### A look at densities of states near the Fermi level in crystals that contain hafnium

Using VASP 6.6.1 and M06-SX, we calculated the densities of states near the Fermi level for 6 crystals that contain hafnium, and the table shows the results. The atomic positions and cell shapes come from an earlier relaxation with r2SCAN. The mean atomic mass is not a calculated result. It follows directly from each crystal's formula.

```
crystal    structure  mean atomic mass (u)  DOS within 0.2 eV of the Fermi level (states/eV per atom)
Hf2Al3Ir        R-3m                105.02                                                       0.33
Hf2Al3Ni        R-3m                 82.77                                                       0.42
Hf2Al3Rh        R-3m                 90.14                                                       0.40
HfNb2MoC4       C2/m                 63.54                                                       0.27
ScHf5          P-62m                156.23                                                       0.37
Hf2Al3Pd        R-3m                 90.72                                                       0.42
```

In this set, the density of states near the Fermi level does not follow the mean atomic mass in any obvious way.